**Crystals that contain protactinium: band gap and minimum optical phonon frequency**

All the values in the table below come from calculations, not measurements: r2SCAN in the unnamed code was used to work out the band gap and minimum optical phonon frequency of 6 crystals that contain protactinium.

```
crystal   structure  band gap (eV)  min. optical phonon at Γ (cm⁻¹)
PaInRu2     Heusler           0.00                              109
PaIr3    Cu3Au type           0.00                              127
PaCl4      I4_1/amd           0.60                               27
PaBr4      I4_1/amd           0.64                               15
PaYO4      I4_1/amd           3.22                              138
PaNa3F8      I4/mmm           4.94                               60
```

In this table, the minimum optical phonon frequency and the band gap show no clear relation to each other.